This report covers 14 tungsten vacancies in crystals that contain sulfur. Their outward shift of the neighbours, defect formation energy and maximum shift of a host atom were obtained from PET-OMat-S+D3(BJ) calculations carried out in UPET 0.3.1 and are given in the following table.

| crystal | crystal structure | defect | mean outward shift of neighbours (Å) | defect formation energy (eV) | max. shift of a host atom (Å) |
|---|---|---|---|---|---|
| W3MoSe7S | P3m1 | W vacancy (site 2 of 3), cell of 35 atoms | -0.07 | 4.28 | 0.077 |
| W4Se7S | P3m1 | W vacancy (site 2 of 4), cell of 35 atoms | -0.07 | 4.28 | 0.074 |
| W2Mo2SeS7 | P3m1 | W vacancy (next to 3 S and 3 Se), cell of 35 atoms | -0.06 | 4.97 | 0.147 |
| WSeS | Cm | W vacancy (next to 1 S and 5 Se), cell of 23 atoms | -0.05 | 4.70 | 0.277 |
| WMoSe3S | P3m1 | W vacancy, cell of 23 atoms | -0.05 | 4.46 | 0.061 |
| W2Se3S | P3m1 | W vacancy (next to 6 Se), cell of 23 atoms | -0.05 | 4.45 | 0.063 |
| W3MoS8 | P-6m2 | W vacancy (site 1 of 2), cell of 47 atoms | -0.04 | 6.31 | 0.058 |
| WMoS4 | P-6m2 | W vacancy, cell of 23 atoms | -0.03 | 6.37 | 0.056 |
| WMoSe2S2 | P3m1 | W vacancy, cell of 23 atoms | -0.03 | 4.96 | 0.203 |
| W2Mo3Se7S3 | Cm | W vacancy (next to 2 S and 4 Se), cell of 29 atoms | -0.02 | 4.79 | 0.257 |
| WMoSeS3 | P3m1 | W vacancy, cell of 23 atoms | -0.02 | 6.23 | 0.065 |
| W3SeS5 | – | W vacancy (next to 5 S and 1 Se), sheet, cell of 26 atoms | -0.02 | 5.66 | 0.060 |
| W3MoSe4S4 | Pmm2 | W vacancy (site 1 of 3), cell of 23 atoms | -0.01 | 6.08 | 0.071 |
| W4TeS7 | P3m1 | W vacancy (site 3 of 4), cell of 35 atoms | 0.01 | 5.88 | 0.206 |

The 11 crystals that contain selenium have a mean defect formation energy of 4.99 eV, compared with 6.19 eV for the others. A larger outward shift of the neighbours is, for the most part, accompanied by a higher defect formation energy. This does not hold for the W vacancy in W2Mo3Se7S3 and the W vacancy in W3MoS8. The outward shift of the neighbours is -0.02 Å for the W vacancy in W2Mo3Se7S3 and -0.04 Å for the W vacancy in W3MoS8, while the defect formation energy is 4.79 eV and 6.31 eV, so the defect formation energy of the W vacancy in W2Mo3Se7S3 is lower.

The defects treated here are neutral. The energies correspond to atoms exchanged with the pure elements.